**Computed transverse speed of sound and Young's modulus for crystals of space group C2/m**

Calculations with MACE-MPA-0, run in MACE, supply the transverse speed of sound and Young's modulus of the 12 crystals of space group C2/m in the table.

```
crystal      transverse speed of sound (km/s)  Young's modulus (GPa)
ZrTa2N3                                 2.330                    182
Mg6Se5S                                 3.308                    104
Ti2Co3PtIr2                             3.052                    313
Ta2NbMoC4                               4.096                    477
HfTi2MoO8                               3.788                    225
Ti3Pb2O8                                2.431                     98
Co5Pd2                                  2.855                    208
Ba2LaTaO6                               2.562                    121
Zn6Se5S                                 2.451                     93
Zn2Al5                                  2.216                     53
Fe2PdPt                                 2.444                    192
TlAg3Se2                                1.068                     24
```

Ta2NbMoC4 has the highest Young's modulus in the table, 477 GPa, and TlAg3Se2 the lowest, 24 GPa. On the whole, the transverse speed of sound grows with the Young's modulus: where the Young's modulus is higher, the transverse speed of sound is mostly higher too. ZrTa2N3 and Zn6Se5S run against this trend: ZrTa2N3 has the higher Young's modulus (182 GPa against 93 GPa), yet its transverse speed of sound is lower, 2.330 km/s against 2.451 km/s.